I ran PBE+D4 calculations in CP2K for 6 crystals of space group P-4m2 that contain tellurium, and the table collects the resulting volume per atom and density. I include the mean atomic mass for reference. It depends only on the formula.

```json
[
  {"crystal": "HgCdTe2", "mean atomic mass (u)": 142.05, "volume per atom (Å³)": 35.40, "density (g/cm³)": 6.7},
  {"crystal": "Hg2TeSe", "mean atomic mass (u)": 151.94, "volume per atom (Å³)": 32.66, "density (g/cm³)": 7.7},
  {"crystal": "HgZnTe2", "mean atomic mass (u)": 130.29, "volume per atom (Å³)": 31.93, "density (g/cm³)": 6.8},
  {"crystal": "ZnCdTe2", "mean atomic mass (u)": 108.25, "volume per atom (Å³)": 31.74, "density (g/cm³)": 5.7},
  {"crystal": "Zn2TeSe", "mean atomic mass (u)": 84.33, "volume per atom (Å³)": 25.73, "density (g/cm³)": 5.4},
  {"crystal": "Zn2TeS", "mean atomic mass (u)": 72.60, "volume per atom (Å³)": 23.83, "density (g/cm³)": 5.1}
]
```

The largest volume per atom in the table belongs to HgCdTe2, at 35.40 Å³, and the smallest to Zn2TeS, at 23.83 Å³. I see a general tendency for the volume per atom to be larger when the mean atomic mass is higher. It is a tendency, not a law. The rule does not hold for Hg2TeSe compared with HgCdTe2. Its mean atomic mass is higher (151.94 u versus 142.05 u), but its volume per atom is smaller (32.66 Å³ versus 35.40 Å³). Averaging the volume per atom gives 33.33 Å³ for the 3 crystals that contain mercury and 27.10 Å³ for all the others.